**Films with (001) faces compared by mean nearest-neighbour distance and surface energy**

The mean nearest-neighbour distance and surface energy listed here for 7 films with (001) faces are calculated values (EAM, LAMMPS 22 Jul 2025).

```
crystal        crystal structure    film  mean nearest-neighbour distance (Å)  surface energy (J/m²)
Al2CuAg2(001)               Immm  20.4 Å                                2.736                   1.25
AlNi(001)                   Pmmn  10.2 Å                                2.441                   1.70
FeCo(001)                   Imma  15.9 Å                                2.439                   1.77
Pt2Mo(001)                  Immm   8.3 Å                                2.667                   2.27
W2Mo(001)                   Fmmm  13.5 Å                                2.724                   2.68
W(001)                       bcc   8.0 Å                                2.695                   2.73
Ru(001)                      fcc   9.5 Å                                2.705                   2.87
```

Al2CuAg2(001) has the largest mean nearest-neighbour distance in the table (2.736 Å), and FeCo(001) has the smallest mean nearest-neighbour distance (2.439 Å). A plot of mean nearest-neighbour distance against surface energy for these crystals would show scatter rather than a trend.